We calculated the density, longitudinal speed of sound, bulk modulus and shear modulus of 12 crystals that contain tungsten. The method was PET-MAD-S 1.6. The calculations ran in UPET.

| crystal | structure | density (g/cm³) | longitudinal speed of sound (km/s) | bulk modulus (GPa) | shear modulus (GPa) |
|---|---|---|---|---|---|
| TiTaW2 | Pmmm | 15.03 | 4.17 | 186 | 56.83 |
| WSiGe | I4mm | 11.11 | 5.93 | 189 | 151.44 |
| WMoSO3 | Amm2 | 7.80 | 6.35 | 193 | 90.98 |
| TaWMo2 | P2/m | 14.20 | 4.76 | 196 | 94.09 |
| NbW3 | Fm-3m | 16.27 | 4.55 | 202 | 101.13 |
| TaWO3 | Cm | 12.31 | 5.49 | 221 | 112.87 |
| TaWSiC | P3m1 | 12.86 | 5.74 | 233 | 143.03 |
| TiIr2W | P4/mmm | 17.07 | 4.58 | 234 | 92.56 |
| WMoB4 | P-3m1 | 9.79 | 7.29 | 262 | 193.88 |
| WMoO4 | P2_1/c | 8.67 | 7.34 | 273 | 145.39 |
| PtIrW2 | Pmm2 | 20.77 | 4.76 | 275 | 146.88 |
| HfTaW2N4 | Cm | 15.27 | 5.98 | 293 | 189.14 |

Compare the longitudinal speed of sound with the density. Where the longitudinal speed of sound is higher, the density tends to be lower. The tendency does not hold for PtIrW2 and TiTaW2. The longitudinal speed of sound of PtIrW2 is 4.76 km/s, that of TiTaW2 is 4.17 km/s. The density of PtIrW2 is 20.77 g/cm³, that of TiTaW2 is 15.03 g/cm³, so it is higher for PtIrW2.

Keep in mind that some of these crystals exist only on paper. The calculations do not show which of them can be made.